## Computed longitudinal speed of sound, estimated Vickers hardness, Debye temperature and band gap across crystals with the zinc-blende structure

For 12 crystals with the zinc-blende structure, the longitudinal speed of sound, estimated Vickers hardness, Debye temperature and band gap were calculated in ABINIT 10.8.3 at the PBEsol level and are listed below.

```
crystal  longitudinal speed of sound (km/s)  estimated Vickers hardness (GPa)  elastic Debye temperature (K)  band gap (eV)
InSb                                   3.50                              3.04                         192.18            0.0
InAs                                   4.00                              3.93                         235.65            0.0
AlSb                                   4.68                              4.39                         282.23            1.1
GaAs                                   4.89                              6.50                         332.70            0.4
SiSn                                   5.00                              5.82                         321.61            0.5
AlAs                                   5.81                              5.97                         381.60            1.3
GaP                                    6.15                              7.99                         435.25            1.5
BAs                                    7.71                             19.47                         679.56            1.1
AlP                                    7.93                              6.90                         536.26            1.4
GeC                                    8.12                             22.83                         727.35            1.5
AlN                                   10.54                             18.14                         918.83            3.2
BP                                    11.35                             24.67                        1066.00            1.1
```

Where band gap is larger, longitudinal speed of sound is usually higher too. One exception: GaP has the larger band gap (1.5 eV against 1.1 eV for BP), yet its longitudinal speed of sound (6.15 km/s) is lower than that of BP (11.35 km/s). Each step in AlN 3.2 eV, AlP 1.4 eV, AlAs 1.3 eV, AlSb 1.1 eV swaps one element for a heavier member of the same group, and each step lowers the band gap. Splitting the table, the 4 crystals that contain aluminium average 1.8 eV in band gap, while the remaining ones average 0.8 eV.